For 9 crystals of two elements, the formation energies were calculated with RPA@r2SCAN, using VASP, and are given in the following table. All calculations use structures relaxed beforehand with r2SCAN. The mean atomic mass given in the table is not a result of the calculations but follows directly from the chemical formula.

\begin{tabular}{lrrr}
\hline
crystal & structure & formation energy (eV/atom) & mean atomic mass (u) \\
\hline
PtMo3 & Pm-3n & -0.11 & 121 \\
CoSn & NiAs type & 0.01 & 89 \\
PbS2 & I4/mcm & -0.50 & 90 \\
NbNi & Pmma & -0.14 & 76 \\
InN & zinc blende & -0.03 & 64 \\
IrB2 & P6\_3/mmc & 0.01 & 71 \\
PbSe2 & I4/mcm & -0.41 & 122 \\
Zn2Al3 & P-3m1 & 0.18 & 42 \\
TaP & I4\_1md & -1.02 & 106 \\
\hline
\end{tabular}

The formation energy ranges from -1.02 eV/atom for TaP to 0.18 eV/atom for Zn2Al3. The formation energy and the mean atomic mass tend to move in opposite directions across the table. Of PtMo3 and PbS2, it is PtMo3 that has the higher formation energy (-0.11 eV/atom, against -0.50 eV/atom for PbS2). Its mean atomic mass, however, is higher: 121 u against 90 u.